### Overview of volume per atom, formation energy and density in crystals of four elements

This table collects 11 crystals of four elements. Their volume per atom, formation energy and density were calculated with the unnamed plane-wave code at the PBEsol level. The mean atomic mass column needs no calculation of its own, since the formula fixes it.

```
crystal      structure  volume per atom (Å³)  formation energy (eV/atom)  mean atomic mass (u)  density (g/cm³)
PtPb3Te2Se2         Pm                 29.23                     -0.2932                 153.7            8.734
Ni2CuAuSn4        P2/m                 18.40                     -0.2288                 106.6            9.621
TaNbPb2S4        P-6m2                 21.24                     -0.9752                 102.1            7.978
TaW2Si3Ge3          Cm                 14.45                     -0.2779                  94.5           10.863
Y3TiCd5Si6        P31m                 21.46                     -0.2781                  69.7            5.393
Ti4Ni3PtSi4         Pm                 13.24                     -0.9562                  56.2            7.052
ZrNb3Al2C2        P3m1                 14.90                     -0.6198                  56.0            6.239
Y3Ga3In2N8          Cm                 12.20                     -0.6197                  51.1            6.957
SrHfGa2O6         Imm2                 11.15                     -2.5324                  50.2            7.469
LaYV2O6          P-3m1                 12.96                     -2.7972                  42.6            5.454
MnFeC2O6           R-3                  9.67                     -1.3312                  23.1            3.962
```

Crystals with a larger volume per atom tend to have a higher mean atomic mass as well, though not in every case. The trend does not hold for Y3TiCd5Si6 and Ni2CuAuSn4. Y3TiCd5Si6 has a larger volume per atom than Ni2CuAuSn4 (21.46 Å³ and 18.40 Å³). Its mean atomic mass of 69.7 u is still lower than the 106.6 u of Ni2CuAuSn4. The 3 crystals that contain oxygen have a mean volume per atom of 11.26 Å³. The others average 18.14 Å³.